# Calculated maximum shift of a host atom and gap between filled and empty levels for zinc interstitials

For 14 zinc interstitials, we calculated the maximum shift of a host atom and gap between filled and empty levels with PBEsol, using the unnamed code, and collect the results here.

```
crystal      crystal structure                                                                      defect  max. shift of a host atom (Å)  gap between filled and empty levels (eV)
ScZnAlO4                   R3m                                           Zn interstitial, cell of 29 atoms                          0.370                                     1.269
CaZnO2                    P3m1                                           Zn interstitial, cell of 37 atoms                          2.096                                     1.167
ZnCd3S4                  P-42m  Zn interstitial, −0.5% biaxial strain in the (001) plane, cell of 33 atoms                          0.159                                     0.933
MgZnSe2                    R3m                                           Zn interstitial, cell of 29 atoms                          0.277                                     0.870
Zn5Cd5Te8S2                 Cm                                           Zn interstitial, cell of 41 atoms                          1.153                                     0.676
Mg2ZnCdO4                 P3m1                                           Zn interstitial, cell of 33 atoms                          1.260                                     0.479
Zn2SeS                    P3m1                                           Zn interstitial, cell of 37 atoms                          0.133                                     0.406
ZnS                     P6_3mc                                           Zn interstitial, cell of 33 atoms                          0.251                                     0.150
ZnO                   P4_2/mnm    Zn interstitial, +3% biaxial strain in the (001) plane, cell of 33 atoms                          1.437                                     0.052
MgZnCdO3                    Cm                                           Zn interstitial, cell of 37 atoms                          0.340                                     0.000
SrZnSbF                 P4/nmm                                           Zn interstitial, cell of 33 atoms                          0.628                                     0.000
Zn6Se5S                   P3m1                                           Zn interstitial, cell of 49 atoms                          0.270                                     0.000
In2CdO4                 spinel                                           Zn interstitial, cell of 29 atoms                          1.509                                     0.000
Zn5Be2Se3S4                R3m                                           Zn interstitial, cell of 57 atoms                          0.195                                     0.000
```

Of all entries, the Zn interstitial in CaZnO2 has the largest maximum shift of a host atom, at 2.096 Å, and the Zn interstitial in Zn2SeS the smallest, at 0.133 Å. Here the maximum shift of a host atom does not follow the gap between filled and empty levels in any obvious way. The 6 crystals that contain oxygen have a mean maximum shift of a host atom of 1.169 Å, the others 0.383 Å.